## Films that contain iron: surface energy and maximum atomic spin moment

Calculations with PBEsol in VASP 6.6.1 supply the surface energy and maximum atomic spin moment of the 13 films that contain iron shown below.

```
crystal	crystal structure	film	surface energy (J/m²)	max. spin moment of an atom (μB)
FeSi(001)	P2_13	4.4 Å	2.5	1.9
FePd(11-20)	R-3m	5.4 Å	2.0	3.0
FeCo2Ni4(11-20)	R-3m	6.1 Å	2.7	2.9
BaFe2Se3(001)	Pnma	4.5 Å	0.6	3.2
NbFeO4(010)	Cmmm	13.4 Å	0.3	3.9
Ta2FeO6(100)	P4_2/mnm	9.6 Å	1.1	3.6
FeCoPt(11-20)	P3m1	6.6 Å	2.3	3.0
FeCo5(001)	P2/m	12.0 Å	2.5	2.4
Al2FeIr(110)	Heusler	8.3 Å	2.4	2.1
Fe5Co2Ni3(110)	P2/m	4.3 Å	2.6	2.8
Fe3Co2(001)	I4/mmm	7.0 Å	3.0	2.9
FeNi2Pd(100)	I4/mmm	5.4 Å	2.4	3.1
FeNiB(010)	Ima2	5.0 Å	3.2	2.6
```

The surface energy ranges from 0.3 J/m² for NbFeO4(010) to 3.2 J/m² for FeNiB(010). Crystals with a larger maximum atomic spin moment tend, on the whole, to have a lower surface energy. An exception is found in FeCo2Ni4(11-20) and Al2FeIr(110). The maximum atomic spin moment of FeCo2Ni4(11-20) is larger (2.9 μB against 2.1 μB), but its surface energy, at 2.7 J/m², is higher than that of Al2FeIr(110), at 2.4 J/m².